The following values of density, mean nearest-neighbour distance and net spin moment per atom for 11 crystals that contain iron are calculated, not measured. The calculations used PBE as implemented in VASP 6.6.1. The mean atomic mass column is derived from the formula, not from the calculations.

```
crystal     structure  density (g/cm³)  mean atomic mass (u)  mean nearest-neighbour distance (Å)  net moment per atom (μB)
Zn13Fe           C2/m             7.34                  64.7                                2.577                       0.0
FeCo2Te4         C2/m             8.18                  97.7                                2.565                       0.2
Rb2KFeF6        Fm-3m             3.42                  38.0                                2.273                       0.5
FeWO4            P2/c             7.45                  50.6                                1.908                       0.7
GaFe2NiN       P4/mmm             7.70                  50.8                                2.054                       0.8
ZnFe6HgC2       Fm-3m             9.22                  62.5                                2.075                       0.8
Fe2Ni3Au3       P-4m2            13.07                 109.8                                2.640                       1.0
FeNi2           P-6m2             8.60                  57.7                                2.498                       1.3
FeNiPt           I4mm            13.17                 103.2                                2.495                       1.3
GaFe6Sn         P-6m2             8.37                  65.4                                2.522                       1.6
MnFe2CoNi2       P2/m             8.12                  57.2                                2.459                       2.0
```

The mean nearest-neighbour distance is largest for Fe2Ni3Au3, at 2.640 Å, and smallest for FeWO4, at 1.908 Å. There is a broad tendency for the mean nearest-neighbour distance and the mean atomic mass to rise together, with some exceptions. Zn13Fe and FeNiPt run against this trend. The mean nearest-neighbour distance of Zn13Fe is larger (2.577 Å versus 2.495 Å), while its mean atomic mass is lower (64.7 u versus 103.2 u). Another exception is Rb2KFeF6, whose mean nearest-neighbour distance of 2.273 Å is larger than the 2.054 Å of GaFe2NiN, while its mean atomic mass of 38.0 u is nonetheless lower than that of GaFe2NiN, which is 50.8 u. A similar mean nearest-neighbour distance does not guarantee a similar mean atomic mass: FeNiPt and GaFe6Sn have a mean nearest-neighbour distance of 2.495 Å and 2.522 Å, but a mean atomic mass of 103.2 u and 65.4 u.